# The band gaps of crystals of space group P3m1 that contain selenium from calculation

I ran HSE06@PBE calculations in GPAW 26.7.0 for 15 crystals of space group P3m1 that contain selenium, and the table gives their band gaps. Before these calculations, I relaxed the crystal structures with PBEsol. Mean atomic masses are taken from the formulas and are not calculated results.

```
crystal        band gap (eV)  mean atomic mass (u)
HgPbSe2                0.966                 141.4
Cd4Pb2Te3Se3           1.096                 123.6
Zn2Pb2Te2SeS           1.048                 113.9
Cd3TeSe2               0.843                 103.8
ZnBeCd4Te4Se2          1.095                  99.4
MgHgSe2                1.091                  95.7
Mg2Cd4Te3Se3           1.300                  93.2
Cd6Se5S                1.470                  91.8
Mg2Cd2TeSe3            1.754                  79.7
Mg2Hg2SeS3             0.979                  78.1
Zn2Cd4Se3S3            1.625                  76.1
Zn5CdSe6               1.877                  76.1
Zn2Cd4SeS5             1.603                  68.3
Zn6Cd2Se3S5            1.738                  63.4
ZnBeSe2                3.351                  58.1
```

At the top of the band gap range is ZnBeSe2 with 3.351 eV, and at the bottom is Cd3TeSe2 with 0.843 eV. Where the band gap is larger, the mean atomic mass is mostly lower. The tendency does not hold for Cd4Pb2Te3Se3 and Mg2Hg2SeS3. With 1.096 eV against 0.979 eV, Cd4Pb2Te3Se3 has the larger band gap, but its mean atomic mass, 123.6 u, is higher than that of Mg2Hg2SeS3, 78.1 u. HgPbSe2 and Mg2Hg2SeS3 have nearly the same band gap (0.966 eV and 0.979 eV) but clearly different values of the mean atomic mass (141.4 u and 78.1 u). The 7 crystals that contain zinc have a mean band gap of 1.762 eV, the others a mean of 1.187 eV.